**Results for crystals that contain phosphorus: band gaps**

We calculate band gaps for 13 crystals that contain phosphorus with HSE06, running VASP 6.6.1, and list the results below. We take structures that were relaxed beforehand with PBEsol, not with the method of these calculations. The mean atomic mass is not a calculated result. It follows directly from the formula.

```
crystal,structure,band gap (eV),mean atomic mass (u)
W3P2N,R32,0.00,105
Al2In2As3P,Pmm2,1.76,67
Al3In5As4P4,Cm,1.51,67
NbP,WC type,0.00,62
NbP,NiAs type,0.00,62
GaInP2,P3m1,1.53,62
Al6Sb3As2P,Cm,1.18,59
K4CdAsP,R3m,1.41,54
AlInP2,P-4m2,2.29,51
TiCoP,half-Heusler,2.06,46
GaPO4,C222_1,6.55,27
BP,rock salt,0.00,21
B2PN,R3m,1.00,17
```

The band gap and the mean atomic mass vary here without any clear connection.